This table brings together 18 crystals of space group P-62m and reports their density and volume per atom, which we compute with PBE in the unnamed plane-wave code. We derive the mean atomic mass from the formula rather than from the calculations.

```
crystal   density (g/cm³)  volume per atom (Å³)  mean atomic mass (u)
TaRu2               13.92                  15.2                   128
W3N2                13.20                  14.6                   116
Ru5Mo               11.82                  14.1                   100
Ta2Ru               11.44                  22.4                   154
NiCu2                8.91                  11.5                    62
In6O                 6.49                  25.8                   101
Al2InN3              5.35                  10.9                    35
SiGe3                4.85                  21.1                    61
RuSi6                4.06                  15.8                    39
Cd3S5                3.77                  27.4                    62
ZrAl3B3N             3.69                  12.3                    27
Sc5Al                3.05                  22.9                    42
Ti2BN3               3.04                  13.5                    25
Mg2Si3N3             2.95                  12.3                    22
Al5N                 2.77                  14.8                    25
Mg3Te2O              2.31                  41.2                    57
Al3H2                1.87                  14.7                    17
Li3F                 1.08                  15.3                    10
```

TaRu2 has the highest density in the table, 13.92 g/cm³, and Li3F the lowest, 1.08 g/cm³. As a rule, the crystals with the higher density also show the higher mean atomic mass.

Compare ZrAl3B3N with Mg3Te2O: the density of ZrAl3B3N, 3.69 g/cm³, exceeds that of Mg3Te2O, 2.31 g/cm³, yet the mean atomic mass of ZrAl3B3N, 27 u, is lower than the 57 u of Mg3Te2O. Although its atoms are heavier, Mg3Te2O is less dense than ZrAl3B3N. The reason is the volume per atom, which is 41.2 Å³ for Mg3Te2O and 12.3 Å³ for ZrAl3B3N. The 4 crystals that contain ruthenium have a mean density of 10.31 g/cm³, the others one of 4.52 g/cm³.